# Computed density, formation energy and lattice parameter a for a set of crystals of space group Pm-3

Listed in the table are the density, formation energy and lattice parameter a of 11 crystals of space group Pm-3, computed with PBEsol using the unnamed code. The mean atomic mass, by contrast, is not a result of the calculations. It can be found from the formula.

```
crystal  density (g/cm³)  mean atomic mass (u)  formation energy (eV/atom)   a (Å)
NbW7              17.707                172.47                       0.131  5.0579
Ta6AlNi           14.726                146.42                      -0.074  5.0928
Nb6BiSb           10.057                111.02                      -0.188  5.2735
RhIrMo6           12.044                108.85                      -0.056  4.9333
Nb6AlIr            9.593                 97.08                      -0.336  5.1228
V6SnPb             8.758                 78.95                       0.040  4.9289
V6SnSb             7.776                 68.27                      -0.195  4.8857
Ti7Ir              6.918                 65.91                      -0.204  5.0208
V6CoRh             7.681                 58.44                      -0.272  4.6579
V6AlSn             6.658                 56.42                      -0.116  4.8281
Ti6AlNi            5.072                 46.61                      -0.218  4.9607
```

The mean atomic mass follows the density fairly well here. In most pairs of crystals, the one with the higher density also has the higher mean atomic mass. RhIrMo6 and Nb6BiSb are an example that does not fit. Although the density of RhIrMo6 is higher (12.044 g/cm³, versus 10.057 g/cm³ for Nb6BiSb), its mean atomic mass is lower (108.85 u, versus 111.02 u). The lower density of Nb6BiSb compared with RhIrMo6 comes from the larger space its atoms occupy, 18.33 Å³ per atom against 15.01 Å³. This is enough to overcome the heavier atoms of Nb6BiSb, because density is simply mass per atom divided by volume per atom. Of all the crystals in the table, NbW7 has the highest density, at 17.707 g/cm³, and Ti6AlNi the lowest density, at 5.072 g/cm³.